Calculations with PBEsol in the unnamed plane-wave code were carried out for 11 point defects in crystals that contain phosphorus. The table lists the resulting maximum gap near the Fermi level, change in volume per atom and distance to the site's neighbours.

```
crystal,crystal structure,defect,max. gap near the Fermi level (eV),change in volume (%),mean distance to neighbours (Å)
B6PN5,P31m,25% C,3.3,-2.93,1.61
AlGa7P8,P-4m2,12.5% C,1.0,-6.20,2.07
GaP,zinc blende,"Be-doped, cell of 32 atoms",1.4,-1.94,2.18
Al3B2AsP4,R3m,"O-doped, cell of 40 atoms",0.2,0.61,2.27
AlIn3P4,P-42m,"Zn-doped, −2.4% biaxial strain in the (001) plane, cell of 32 atoms",1.2,-0.14,2.36
GaIn2P3,P3m1,4.17% Si,0.6,0.21,2.46
Al2Ga2As3P,P-4m2,"Se-doped, cell of 32 atoms",1.0,1.02,2.54
CdSiP2,I-42d,"Sb-doped, cell of 32 atoms",1.0,2.93,2.57
Cd2Si2As3P,C2,"Se-doped, cell of 32 atoms",0.7,1.74,2.59
GaAlP2,P3m1,"Pb-doped, cell of 36 atoms",0.7,2.22,2.66
BaCd2P2,P-3m1,"S-doped, cell of 30 atoms",0.6,0.54,2.78
```

In most cases, the crystals with the larger change in volume per atom also showed the larger distance to the site's neighbours. Against the tendency, Sb-doped CdSiP2 shows a larger change in volume per atom than S-doped BaCd2P2 (2.93 % vs. 0.54 %), while its distance to the site's neighbours is smaller (2.57 Å vs. 2.78 Å).

Another departure from the tendency was recorded for O-doped Al3B2AsP4 against GaIn2P3 with 4.17% Si. Although O-doped Al3B2AsP4 had the larger change in volume per atom of the two (0.61 % versus 0.21 %), its distance to the site's neighbours was smaller than that of GaIn2P3 with 4.17% Si (2.27 Å versus 2.46 Å). The mean distance to the site's neighbours was 2.65 Å among the 3 crystals that contain cadmium and 2.27 Å among the rest. The largest distance to the site's neighbours in the table belonged to S-doped BaCd2P2, at 2.78 Å, and the smallest to B6PN5 with 25% C, at 1.61 Å.